# Elastic constant C13, elastic constant C12 and shear modulus of crystals that contain sulfur

This table covers 8 crystals that contain sulfur. Their elastic constant C13, elastic constant C12 and shear modulus were calculated with HSE06+D3 using VASP.

```
crystal           C13 (GPa)  C12 (GPa)  shear modulus (GPa)
AlSnPS (P3m1)           9.1         28                 17.4
AlGePS (P3m1)           7.8         30                 19.7
AlSiPS (P3m1)           7.4         31                 19.8
ZrS2 (CdI2 type)        4.6         26                 20.8
ScSiS3 (P-31m)          4.5         28                 16.0
Zr2SeS3 (P-3m1)         4.3         25                 20.0
Zr2Se3S (P-3m1)         4.1         23                 19.3
CSO (R3m)               0.8          3                  2.6
```

In most cases, a crystal whose elastic constant C13 is higher also has a higher elastic constant C12. AlSnPS runs against this tendency: its elastic constant C13 of 9.1 GPa is higher than that of AlSiPS (7.4 GPa), yet its elastic constant C12, 28 GPa, is lower than the 31 GPa of AlSiPS.

Replacing one element by the next in its group raises the elastic constant C13 at each step: AlSiPS 7.4 GPa, AlGePS 7.8 GPa, AlSnPS 9.1 GPa. The 3 crystals that contain phosphorus have a mean elastic constant C13 of 8.1 GPa. The others average 3.7 GPa.